### Table of computed shear modulus, density of states near the Fermi level and Fermi velocity for crystals that contain silver

This table gives calculated values of the shear modulus, density of states near the Fermi level and Fermi velocity for 7 crystals that contain silver. The calculations used PBEsol and were carried out in Quantum ESPRESSO.

```
crystal    structure  shear modulus (GPa)  DOS within 0.2 eV of the Fermi level (states/eV per atom)  mean Fermi velocity (×10⁵ m/s)
Ag3Hg     Cu3Au type                 28.0                                                      0.257                          13.193
MgAgPdSn       F-43m                 26.9                                                      0.258                          10.854
Li2AgSn        F-43m                 27.4                                                      0.259                          10.279
Li2AgPb        F-43m                 19.7                                                      0.265                          10.182
Li2AgGe        F-43m                 33.1                                                      0.266                           9.506
AgRu          P4/mmm                 62.0                                                      1.366                           3.763
AgMo3         P4/mmm                 66.7                                                      0.925                           3.459
```

The table shows a tendency for the Fermi velocity to decrease as the shear modulus increases, such that crystals with a higher shear modulus mostly have a lower Fermi velocity. A counterexample is provided by Ag3Hg and Li2AgPb. With a shear modulus of 28.0 GPa, Ag3Hg exceeds the 19.7 GPa of Li2AgPb in this respect, yet its Fermi velocity is higher: 13.193 ×10⁵ m/s, as opposed to 10.182 ×10⁵ m/s for Li2AgPb. The series Li2AgGe 33.1 GPa, Li2AgSn 27.4 GPa, Li2AgPb 19.7 GPa, in which one element is exchanged for heavier members of its group, shows a shear modulus that decreases at each step. Of all the entries, AgMo3 shows the highest shear modulus (66.7 GPa), while Li2AgPb shows the lowest shear modulus (19.7 GPa). On average, the shear modulus is 26.7 GPa for the 3 crystals that contain lithium and 45.9 GPa for the others.